### Data set of band gaps for crystals that contain cadmium

The band gaps given here for 12 crystals that contain cadmium were obtained by calculation, using HSE06+D3(BJ) as implemented in VASP. The calculations use structures that had first been relaxed with r2SCAN. Please keep in mind that the mean atomic mass follows from the formula alone and did not come out of the calculations.

| crystal | structure | mean atomic mass (u) | band gap (eV) |
|---|---|---|---|
| MgZn6CdO8 | Pm | 41 | 2.33 |
| CdSnO3 | R32 | 56 | 2.06 |
| Zn3CdTeSe2S | Pmm2 | 78 | 1.87 |
| Zn3Cd5Se4S4 | Cm | 75 | 1.80 |
| Zn2Cd2TeSe2S | Pmm2 | 84 | 1.60 |
| ZnCdO2 | Cm | 52 | 1.54 |
| Cd5TeSeS3 | Imm2 | 86 | 1.40 |
| Cd4TeSe2S | Pmm2 | 96 | 1.27 |
| CdO | zinc blende | 64 | 0.99 |
| Cd4TeSeS2 | P3m1 | 90 | 0.82 |
| Cd4Hg2Se5S | P3m1 | 106 | 0.79 |
| CdHgSeS | R3m | 106 | 0.69 |

There is a tendency, with some exceptions, for the mean atomic mass to be lower in crystals where the band gap is larger. Zn3CdTeSe2S and ZnCdO2 go against this tendency. The band gap of Zn3CdTeSe2S (1.87 eV) is larger than that of ZnCdO2 (1.54 eV), yet its mean atomic mass (78 u) is higher than the mean atomic mass of ZnCdO2 (52 u). A further exception is Zn2Cd2TeSe2S compared with CdO: Zn2Cd2TeSe2S has the larger band gap (1.60 eV against 0.99 eV), yet its mean atomic mass of 84 u is higher than the 64 u found for CdO. If the table is split into the 5 crystals that contain zinc and the rest, the mean band gap is 1.83 eV for the first group and 1.15 eV for the second.